## Calculated formation energy, minimum optical phonon frequency and volume per atom of crystals of space group Cm

Using the unnamed code with r2SCAN, I obtained formation energy, minimum optical phonon frequency and volume per atom for 10 crystals of space group Cm. These are listed in the table.

```
crystal       formation energy (eV/atom)  min. optical phonon at Γ (cm⁻¹)  volume per atom (Å³)
MgAu2SiSe3S                      −0.4925                           −34.86                23.799
ScZnCuSe3                        −1.0236                            48.33                23.773
AlGaInSb3                        −0.2412                            50.26                31.028
Sc2NbSbO8                        −2.9079                            75.41                13.693
AlGaIn2Sb3As                     −0.2837                            41.27                30.338
NbGa2SbO8                        −2.1106                           103.80                12.409
Y2SiGeO7                         −3.1701                           102.80                13.559
Ga3BP3N                          −0.2637                            89.84                15.808
Ga3BAs3N                         −0.1417                            66.76                17.589
NbAl2SbO8                        −2.6354                           120.68                11.745
```

- Sorting by volume per atom shows a tendency: the crystals with a larger volume per atom mostly have a lower minimum optical phonon frequency.
- AlGaInSb3 and MgAu2SiSe3S are an exception. AlGaInSb3 has the larger volume per atom (31.028 Å³ against 23.799 Å³). Yet its minimum optical phonon frequency is higher, at 50.26 cm⁻¹ against −34.86 cm⁻¹.
- Averaged over the 4 crystals that contain oxygen, the minimum optical phonon frequency is 100.67 cm⁻¹, against 43.60 cm⁻¹ for the remaining ones.
- The largest value of minimum optical phonon frequency in this set, 120.68 cm⁻¹, is that of NbAl2SbO8. The smallest, −34.86 cm⁻¹, is that of MgAu2SiSe3S.
- The volume per atom hardly separates MgAu2SiSe3S from ScZnCuSe3 (23.799 Å³ against 23.773 Å³). The minimum optical phonon frequency, however, does: −34.86 cm⁻¹ for MgAu2SiSe3S, 48.33 cm⁻¹ for ScZnCuSe3.

Any frequency below zero in the following table stands for an imaginary phonon mode. When I find one, I conclude that the structure is not stable in this form. These calculations do not show whether all of these crystals can be made, and some of them exist only on paper.